## A table of minimum direct gaps for crystals that contain molybdenum

We begin with a table of 10 crystals that contain molybdenum and their minimum direct gaps. The values come from calculations with PBEsol, carried out in Elk. The crystal structures were relaxed beforehand with PBE+D3(BJ), a different method from the one used for these values. The column with the mean atomic mass is not calculated. Its values follow from the formula of each crystal.

<table>
<tr><th>crystal</th><th>structure</th><th>minimum direct gap (eV)</th><th>mean atomic mass (u)</th></tr>
<tr><td>MoS2</td><td>P6_3/mmc</td><td>1.70</td><td>53.36</td></tr>
<tr><td>MoSeS</td><td>R3m</td><td>1.67</td><td>68.99</td></tr>
<tr><td>MoSeS</td><td>P6_3mc</td><td>1.60</td><td>68.99</td></tr>
<tr><td>WMoS4</td><td>P-6m2</td><td>1.55</td><td>68.01</td></tr>
<tr><td>W3MoS8</td><td>P-6m2</td><td>1.50</td><td>75.33</td></tr>
<tr><td>MoSe2</td><td>P6_3/mmc</td><td>1.46</td><td>84.63</td></tr>
<tr><td>MoTeSe</td><td>P-3m1</td><td>1.28</td><td>100.84</td></tr>
<tr><td>MoTeS</td><td>P6_3mc</td><td>1.27</td><td>85.20</td></tr>
<tr><td>Mo2Te3Se</td><td>P3m1</td><td>0.92</td><td>108.95</td></tr>
<tr><td>Mo2TeSeS2</td><td>P3m1</td><td>0.53</td><td>77.10</td></tr>
</table>

There is a tendency in the table for the minimum direct gap to be smaller where the mean atomic mass is higher. MoTeSe and Mo2TeSeS2 are one example that goes against this tendency. MoTeSe has the higher mean atomic mass (100.84 u against 77.10 u), but its minimum direct gap is larger: 1.28 eV against 0.53 eV. The minimum direct gap ranges from 0.53 eV for Mo2TeSeS2 to 1.70 eV for MoS2. The 4 crystals that contain tellurium have a mean minimum direct gap of 1.00 eV, while the others average 1.58 eV.